**Data on ionisation energy, surface energy and mean nearest-neighbour distance for films that contain oxygen**

Calculations with PBE in Quantum ESPRESSO gave the ionisation energy, surface energy and mean nearest-neighbour distance shown here for 14 films that contain oxygen.

| crystal | crystal structure | film | ionisation energy (eV) | surface energy (J/m²) | mean nearest-neighbour distance (Å) |
|---|---|---|---|---|---|
| Ca4ZnO5(110) | I4/m | 10.6 Å | 3.63 | 1.06 | 2.212 |
| CdO(110) | zinc blende | 14.6 Å | 5.67 | 0.69 | 2.191 |
| Y2O3(0001) | R-3c | 12.7 Å | 3.43 | 1.36 | 2.190 |
| ZnO(001) | rock salt | 10.8 Å | 5.17 | 0.58 | 2.154 |
| SrHfO3(100) | I4/mcm | 8.7 Å | 5.90 | 1.19 | 2.127 |
| HfSnO4(001) | P2_1/m | 13.6 Å | 6.55 | 1.16 | 2.064 |
| CaHfO2F2(11-20) | R3m | 3.7 Å | 5.86 | 0.61 | 2.062 |
| GaInO3(0001) | R-3 | 19.1 Å | 6.12 | 1.00 | 2.009 |
| ZnSnO3(100) | C2/m | 6.3 Å | 6.22 | 0.55 | 1.979 |
| InCu3O2(0001) | R-3m | 13.1 Å | 4.35 | 0.06 | 1.958 |
| Cu3AgO2(0001) | R-3m | 9.4 Å | 5.37 | 0.18 | 1.926 |
| HfTiO4(001) | C2/m | 13.1 Å | 6.68 | 0.46 | 1.909 |
| BiAsO4(001) | I4_1/a | 8.9 Å | 7.28 | 0.43 | 1.853 |
| SiGeO4(010) | Pc | 7.1 Å | 7.98 | 1.37 | 1.635 |

The ionisation energy is highest for SiGeO4(010) (7.98 eV) and lowest for Y2O3(0001) (3.43 eV). Crystals with a higher ionisation energy tend to have a smaller mean nearest-neighbour distance.

An exception is SrHfO3(100): its ionisation energy is higher than that of InCu3O2(0001) (5.90 eV against 4.35 eV), but its mean nearest-neighbour distance is larger (2.127 Å against 1.958 Å). A further exception is HfSnO4(001): its ionisation energy is higher than that of Cu3AgO2(0001) (6.55 eV against 5.37 eV), yet its mean nearest-neighbour distance is larger (2.064 Å against 1.926 Å).